Table of crystals that contain indium with mean nearest-neighbour distance and effective electron mass

We tabulate the mean nearest-neighbour distance and effective electron mass for 8 crystals that contain indium. Every entry was calculated. The method is PBEsol, and the program is GPAW. These results do not tell us whether every crystal here can be made. Some of them exist only on paper.

```
crystal                mean nearest-neighbour distance (Å)  electron mass (mₑ)
Al3In2SbAs4 (R3m)                                     2.53               0.045
CaIn2Se4 (I-4)                                        2.64               0.191
InPO4 (P3_121)                                        1.64               0.485
CsKInAgCl6 (P4_2/mmc)                                 2.74               0.261
KInSe2 (I-42d)                                        2.75               0.245
Al3InAs2P2 (Pmm2)                                     2.43               0.294
ZnIn2S4 (Aem2)                                        2.39               0.174
Ga2In2SeS3 (Pm)                                       2.46               0.231
```

No clear link between the mean nearest-neighbour distance and the effective electron mass appears in this table.